Table of elastic constant C12 and Young's modulus for crystals of space group R3m

We calculate the elastic constant C12 and Young's modulus of 7 crystals of space group R3m with EAM, using LAMMPS, and collect the results in the table below. Note the difference in origin: the calculations give the other values, while the formula gives the mean atomic mass.

```
crystal      C12 (GPa)  mean atomic mass (u)  Young's modulus (GPa)
FeNiPdPt         147.9                104.01                    152
Ti2TaCo8W        135.6                 77.67                    192
Fe4CoNiPd2       127.9                 69.23                    141
Fe2Co3Ni2Pt      125.1                 75.12                    141
Co2NiCu2         105.1                 60.73                    166
Cu4Ag3Pt         102.1                 96.61                    100
Al2CuAg           88.6                 56.34                     96
```

The elastic constant C12 is highest for FeNiPdPt, at 147.9 GPa, and lowest for Al2CuAg, at 88.6 GPa. You can see a tendency for the elastic constant C12 to be higher where the Young's modulus is higher.

Compare Co2NiCu2 and Fe4CoNiPd2: the Young's modulus is 166 GPa for Co2NiCu2 and 141 GPa for Fe4CoNiPd2, while the elastic constant C12 is 105.1 GPa and 127.9 GPa. So Co2NiCu2 has the higher Young's modulus but a lower elastic constant C12. If you average the elastic constant C12 over the 3 crystals that contain copper, you get 98.6 GPa. For the remaining crystals you get 134.1 GPa. Keep in mind that the calculations say nothing about whether each crystal can actually be made, and some exist only on paper.